### Exercise: mean nearest-neighbour distances for a set of crystals of two elements

We calculated the mean nearest-neighbour distances for 7 crystals of two elements with PET-OMAD-S+D3(BJ) in UPET 0.3.1. The results are given in the table. The mean atomic mass needed no calculation of the kind described above, since it followed from the formula alone.

| crystal | mean atomic mass (u) | mean nearest-neighbour distance (Å) |
|---|---|---|
| C11F7 (C2/m) | 15 | 1.331 |
| SiO2 (rutile) | 20 | 1.761 |
| TiO2 (I4_1/amd) | 27 | 1.919 |
| AlP (zinc blende) | 29 | 2.349 |
| Sb2S3 (R-3m) | 68 | 2.679 |
| AgCl (rock salt) | 72 | 2.684 |
| ZrSe2 (P4_2/nmc) | 83 | 2.652 |

On the whole, the mean atomic mass was higher where the mean nearest-neighbour distance was larger. For Sb2S3 compared with ZrSe2, the tendency was reversed. The mean nearest-neighbour distance was 2.679 Å against 2.652 Å, while the mean atomic mass was 68 u against 83 u, so Sb2S3 had the larger mean nearest-neighbour distance and still the lower mean atomic mass. Of all entries, AgCl had the largest mean nearest-neighbour distance (2.684 Å) and C11F7 the smallest mean nearest-neighbour distance (1.331 Å).